**Computed Debye temperature, volume per atom and Young's modulus for a set of crystals that contain lead**

Calculations with SevenNet-0+D3(BJ) in SevenNet supply the Debye temperature, volume per atom and Young's modulus of the 10 crystals that contain lead shown below.

```
crystal             elastic Debye temperature (K)  volume per atom (Å³)  Young's modulus (GPa)
SrTi2PbO6 (Fm-3m)                             547                12.144                    243
SrZr2PbO6 (Cmmm)                              474                14.274                    205
HfSnPb2O6 (C2/m)                              370                13.803                    181
SiSnPb2O8 (Cmm2)                              430                11.985                    181
NbAlPb2O6 (Pmm2)                              405                12.556                    173
ScTaPb2O6 (Amm2)                              319                13.874                    123
Al4SnPbO8 (Pm)                                366                14.224                     85
In2Pb2O5 (Ima2)                               248                16.358                     77
K2GePbO4 (C2)                                 217                17.604                     38
Cs2GePbCl6 (Fm-3m)                            166                32.856                     26
```

Taken as a whole, the table shows a smaller volume per atom for crystals whose Debye temperature is higher. Compare SrZr2PbO6 and HfSnPb2O6: the Debye temperature is higher for SrZr2PbO6 (474 K against 370 K), whereas the volume per atom of SrZr2PbO6 is larger (14.274 Å³ against 13.803 Å³). This does not follow the tendency. At the upper end of the range in volume per atom stands Cs2GePbCl6, with 32.856 Å³. At the lower end stands SiSnPb2O8, with 11.985 Å³.